We calculated the elastic constant C11, Poisson's ratio and elastic constant C12 of 13 crystals of space group I4/mmm with MACE-MPA-0. The runs were done in MACE. The table below collects the results.

```
crystal,C11 (GPa),Poisson's ratio,C12 (GPa)
Na2PtH4,61.9,0.26,15
Na5Sr2As3,45.3,0.27,19
LiAl3,96.7,0.31,41
CaMn2Ga2,67.8,0.31,50
Fe2Co3Pt2,369.9,0.31,70
La2PO2,177.2,0.41,86
Al2Ru,273.2,0.23,127
HfTi2CN2,512.1,0.23,170
Hf3CN2,520.4,0.25,191
TaW2,530.6,0.33,217
Hf2Ta3C5,635.1,0.23,222
Zr2Hf3O10,365.1,0.32,270
Ti3Mo2N5,471.8,0.35,321
```

The table gives no clear link between the Poisson's ratio and the elastic constant C12. For the 3 crystals that contain carbon, the Poisson's ratio averages 0.24. For the others, it averages 0.31.